## Films with (001) faces: calculated density of states near the Fermi level and work function

For 11 films with (001) faces, we calculated the density of states near the Fermi level and work function with PW91, using SIESTA. The results are collected in the table below. Prior to these calculations, the structures were relaxed with PBEsol.

| crystal | crystal structure | film | DOS within 0.2 eV of the Fermi level (states/eV per atom) | work function (eV) |
|---|---|---|---|---|
| Co2MoB4(001) | Immm | 18.5 Å | 0.3 | 4.80 |
| Cu3Au2(001) | C2/m | 16.7 Å | 0.3 | 4.50 |
| FeGe(001) | P2_13 | 6.9 Å | 0.8 | 4.30 |
| Nb2Ag(001) | – | 10 Å, Ag at the surface | 1.1 | 4.15 |
| Al4Co3(001) | C2/m | 13.5 Å | 1.0 | 4.04 |
| Ti6Al5Ga(001) | C2/m | 5.9 Å | 1.2 | 3.77 |
| W3Mo2(001) | C2/m | 5.0 Å | 1.0 | 3.50 |
| ScN(001) | rock salt | 17.9 Å | 0.0 | 3.29 |
| TaNb2(001) | – | 10 Å, Ta at the surface | 0.9 | 3.25 |
| Nb(001) | – | 10 Å, Nb at the surface | 1.0 | 3.16 |
| ZrN(001) | rock salt | 4.6 Å | 0.4 | 1.72 |

Within this table, the work function and the density of states near the Fermi level show no clear relation.